**Calculated maximum atomic spin moment and formation energy of crystals of four elements**

Calculations with PBEsol in VASP 6.6.1 gave the maximum atomic spin moment and formation energy of 14 crystals of four elements, which are listed here. The column of mean atomic mass follows from composition alone.

| crystal | max. spin moment of an atom (μB) | mean atomic mass (u) | formation energy (eV/atom) |
|---|---|---|---|
| Li3Al2NiO6 (C2/m) | 0.7 | 19.12 | -2.34 |
| GdAlGa2O6 (R3) | 6.8 | 41.97 | -2.61 |
| Ca2HfRuO6 (C2/m) | 1.4 | 45.57 | -2.69 |
| MgMnPtO4 (Imma) | 3.5 | 48.33 | -1.44 |
| Hf2TiNbO8 (Cmmm) | 0.4 | 52.15 | -3.23 |
| VCo6Si3Ge3 (P6mm) | 0.6 | 54.36 | -0.42 |
| Zr2Ni3Pb2O8 (I4/mmm) | 0.2 | 60.06 | -1.67 |
| Sr2CrHgS4 (P4/mmm) | 3.1 | 69.51 | -1.12 |
| La4Mn3FeSi4 (Pmm2) | 1.9 | 74.05 | -0.54 |
| KEuNi2As2 (P-3m1) | 6.4 | 76.38 | -0.58 |
| InCo3CuAg (P3m1) | 1.3 | 77.17 | 0.35 |
| FeNi2Ir3Si3 (P3m1) | 1.5 | 92.68 | -0.27 |
| SmFeNiSn2 (I-4m2) | 5.4 | 100.46 | -0.29 |
| MnPtTeSe (Pmma) | 3.2 | 114.15 | -0.14 |

At 6.8 μB, the maximum atomic spin moment of GdAlGa2O6 is the largest in the set. That of Zr2Ni3Pb2O8, 0.2 μB, is the smallest. In these data, the mean atomic mass gives no clear indication of the maximum atomic spin moment. Although KEuNi2As2 and InCo3CuAg differ little in mean atomic mass, with 76.38 u and 77.17 u, the maximum atomic spin moment is 6.4 μB for KEuNi2As2 and 1.3 μB for InCo3CuAg.